## Computed lattice parameter a and elastic constant C13 for crystals of space group P4mm that contain nitrogen

You'll find 12 crystals of space group P4mm that contain nitrogen listed below together with their lattice parameter a and elastic constant C13, each calculated with PET-MAD-S 1.6 using UPET.

```
crystal      a (Å)  C13 (GPa)
Ba2VBiN4    4.0874       62.3
Ba2VSbN4    4.0862       64.1
ZrHfN2      3.2250       80.7
Zr3Nb3C2N4  3.2079       86.6
HfTi2NbN4   3.0933      101.8
YSc2InN4    3.2885      104.2
Zr2Nb2CN    3.1462      106.1
Ta3WMo4N4   3.0752      140.4
ScAl2GaN4   2.9968      149.8
Nb2Si2CN    3.1735      149.8
Ti2TaWN2    3.0491      165.6
Nb2W2CN     3.1393      175.9
```

Of all the crystals here, Nb2W2CN has the highest elastic constant C13 (175.9 GPa) and Ba2VBiN4 the lowest (62.3 GPa). There is a general tendency for the elastic constant C13 to be lower where the lattice parameter a is larger. Take Nb2Si2CN and HfTi2NbN4, which do not fit: the lattice parameter a of Nb2Si2CN is larger (3.1735 Å, against 3.0933 Å for HfTi2NbN4), whilst its elastic constant C13 is higher (149.8 GPa, against 101.8 GPa). The 3 crystals that contain tungsten have a mean elastic constant C13 of 160.6 GPa, compared with 100.6 GPa for the rest. Although Zr2Nb2CN and Nb2W2CN share nearly the same lattice parameter a, 3.1462 Å against 3.1393 Å, the elastic constant C13 of Zr2Nb2CN is 106.1 GPa and that of Nb2W2CN is 175.9 GPa, a clear difference.

Whether all of these crystals can be made is not something calculations like these can settle. Some of them exist only on paper.